### Results for crystals that contain tantalum: mean nearest-neighbour distance and density

Calculations with SevenNet-l3i5 in SevenNet 0.13.0 gave the mean nearest-neighbour distance and density of 7 crystals that contain tantalum. These values are collected in the table. Mean atomic mass depends only on the formula. It is not a result of the calculations.

```
crystal             mean nearest-neighbour distance (Å)  density (g/cm³)  mean atomic mass (u)
TaNbVMoS8 (Pmmm)                                  2.394              4.8                  56.4
NaLaTa2O7 (P4/mmm)                                2.121              6.3                  57.8
LiTaNbAgO6 (R3)                                   1.994              6.7                  48.5
TaMo5 (P2/m)                                      2.690             11.3                 110.1
TaNbN2 (Pmmn)                                     2.170             11.5                  75.5
Ta2Cl (C2/m)                                      2.656             11.9                 132.4
Ta3SiC2 (P6_3/mmc)                                2.293             12.6                  99.2
```

- Crystals with a larger mean nearest-neighbour distance mostly have a higher mean atomic mass as well.
- Check TaNbVMoS8 and TaNbN2 for yourself. TaNbVMoS8 has the larger mean nearest-neighbour distance (2.394 Å, against 2.170 Å for TaNbN2), yet its mean atomic mass (56.4 u) is lower than that of TaNbN2 (75.5 u).
- TaMo5 has the largest mean nearest-neighbour distance in the table, at 2.690 Å. LiTaNbAgO6 has the smallest, at 1.994 Å.